**Computed maximum gap near the Fermi level and maximum atomic spin moment for point defects in crystals that contain germanium**

Listed below are 12 point defects in crystals that contain germanium together with their maximum gap near the Fermi level and maximum atomic spin moment. These values were obtained from LDA calculations in Quantum ESPRESSO 7.5. Prior to these calculations, all structures were relaxed with r2SCAN.

| crystal | crystal structure | defect | max. gap near the Fermi level (eV) | max. spin moment of an atom (μB) |
|---|---|---|---|---|
| K2GeF6 | P-3m1 | F interstitial, cell of 28 atoms | 4.25 | 0.6 |
| ZrHfGe2O8 | I-4 | 25% Ga | 3.97 | 0.1 |
| Mg4SiGeO8 | P3m1 | Mg vacancy (site 2 of 2), cell of 27 atoms | 3.72 | 0.3 |
| SiGeO4 | Cmmm | Ge vacancy, cell of 23 atoms | 3.61 | 0.0 |
| Hf2SiGeO8 | I-4 | Ta-doped, cell of 24 atoms | 3.50 | 0.4 |
| ZrGeO4 | I4_1/a | Ta-doped, cell of 24 atoms | 3.47 | 0.4 |
| Zr3GeO8 | I-42m | Zr vacancy (4-fold site), cell of 23 atoms | 3.46 | 0.7 |
| Mg14Ge5O24 | Pbam | Mg vacancy (site 6 of 6), cell of 85 atoms | 3.34 | 0.4 |
| SiGeN2O | Cc | 25% Ga | 3.27 | 0.2 |
| SiGe2SnO8 | P2 | Ge vacancy (site 2 of 2), cell of 23 atoms | 1.85 | 0.5 |
| SiGe5N8 | Pm | Ge vacancy (site 3 of 5), cell of 27 atoms | 1.77 | 0.6 |
| Si3Ge3N8 | Imm2 | B-doped, cell of 28 atoms | 1.54 | 0.1 |

No clear relation between maximum atomic spin moment and maximum gap near the Fermi level is apparent in this table.